### Maximum zone-centre phonon frequency without LO shift and volume per atom of crystals that contain bismuth

Here are 13 crystals that contain bismuth. The maximum zone-centre phonon frequency without LO shift and volume per atom in each row come from PET-OMat-S calculations run in UPET.

\begin{tabular}{lrr}
\hline
crystal & max. phonon at Γ, no LO shift (cm⁻¹) & volume per atom (Å³) \\
\hline
CuAuSnBi (P3m1) & 186.9 & 22.926 \\
Cu2Au2BiSb (I4mm) & 163.6 & 19.825 \\
Ag2AuBi (F-43m) & 85.2 & 21.218 \\
GeBi2Te2Se2 (R-3m) & 165.3 & 28.840 \\
CaMgMn2Bi4 (Pmm2) & 170.1 & 26.423 \\
La2BiSb (R-3m) & 132.1 & 36.032 \\
PdBi (NiAs type) & 155.0 & 23.273 \\
AlFeBi2O6 (R3) & 665.3 & 12.138 \\
InBi (wurtzite) & 134.7 & 40.315 \\
LaScBi2O6 (R3) & 554.9 & 15.923 \\
KScTaBiO6 (P4mm) & 750.6 & 16.116 \\
LaGe2BiO6 (R-3m) & 649.4 & 18.864 \\
VCrBi2 (P-3m1) & 214.7 & 23.058 \\
\hline
\end{tabular}

Crystals with a larger volume per atom mostly have a lower maximum zone-centre phonon frequency without LO shift. Compare GeBi2Te2Se2 and Ag2AuBi. The volume per atom of GeBi2Te2Se2 is larger, 28.840 Å³ against 21.218 Å³, but its maximum zone-centre phonon frequency without LO shift is higher: 165.3 cm⁻¹ against 85.2 cm⁻¹.

Compare VCrBi2 with Cu2Au2BiSb as well. The volume per atom is larger for VCrBi2 (23.058 Å³) than for Cu2Au2BiSb (19.825 Å³), and still the maximum zone-centre phonon frequency without LO shift of VCrBi2 is higher: 214.7 cm⁻¹ against 163.6 cm⁻¹. If we group by whether the crystals contain oxygen, the 4 that do average 15.760 Å³ in volume per atom, and the others 26.879 Å³.